Table 1 lists the maximum gap near the Fermi level, distance to the site's neighbours and change in volume per atom of 9 chlorine-doped crystals, calculated at the r2SCAN level with VASP.

| crystal | crystal structure | defect | max. gap near the Fermi level (eV) | mean distance to neighbours (Å) | change in volume (%) |
|---|---|---|---|---|---|
| BaSnO3 | I4/mcm | Cl-doped, cell of 30 atoms | 1.0 | 2.439 | 6.030 |
| MgZnO2 | C2/m | Cl-doped, cell of 36 atoms | 2.5 | 2.372 | 5.823 |
| AlN | wurtzite | Cl-doped, cell of 72 atoms | 4.5 | 2.387 | 2.361 |
| Zn6TeSe3S2 | Pm | Cl-doped, cell of 24 atoms | 1.1 | 2.596 | 1.598 |
| Cd2TeSe | P3m1 | Cl-doped, cell of 36 atoms | 0.6 | 2.893 | 1.368 |
| MgSe | wurtzite | Cl-doped, cell of 36 atoms | 3.2 | 2.646 | 0.822 |
| Ga7Te10 | R32 | Cl-doped, cell of 34 atoms | 1.0 | 2.862 | −0.092 |
| ZnCdTe2 | P3m1 | Cl-doped, cell of 36 atoms | 1.0 | 2.775 | −0.151 |
| CsRbIBr | P4/mmm | Cl-doped, cell of 32 atoms | 4.4 | 3.627 | −0.580 |

The distance to the site's neighbours ranges from 2.372 Å for Cl-doped MgZnO2 to 3.627 Å for Cl-doped CsRbIBr. Crystals with a larger change in volume per atom tend to have a smaller distance to the site's neighbours. One departure from this trend involves Cl-doped Cd2TeSe and Cl-doped ZnCdTe2: although the change in volume per atom of Cl-doped Cd2TeSe is larger (1.368 % versus −0.151 %), its distance to the site's neighbours, 2.893 Å, is larger than that of Cl-doped ZnCdTe2, 2.775 Å.